All values below come from PBE+D3(BJ) calculations in VASP 6.6.1 and give the mean nearest-neighbour distance, energy above the bulk and work function of 10 sheets that contain hafnium.

```
crystal	form	mean nearest-neighbour distance (Å)	energy above the bulk (J/m²)	work function (eV)
HfTiTe10	2 layers	2.862	0.40	4.47
ZrHfTe2Se2	2 layers	2.738	0.48	4.90
ZrHf2Te2Se4	single layer	2.713	0.44	4.92
ZrHf3TeSe7	2 layers	2.680	0.45	5.06
ZrHfAs2Br2	single layer	2.678	0.45	4.86
HfTaSe4	single layer	2.619	0.53	4.79
Hf2VSe6	single layer	2.590	0.49	5.43
ZrHfTi2Se8	2 layers	2.585	0.52	5.34
HfTiSe4	3 layers	2.583	0.50	5.31
HfTiSe2S2	2 layers	2.494	0.49	5.50
```

A larger work function mostly comes with a smaller mean nearest-neighbour distance. Compare ZrHf2Te2Se4 with HfTaSe4: the work function of ZrHf2Te2Se4 is larger at 4.92 eV (against 4.79 eV), but its mean nearest-neighbour distance of 2.713 Å is larger than the 2.619 Å of HfTaSe4.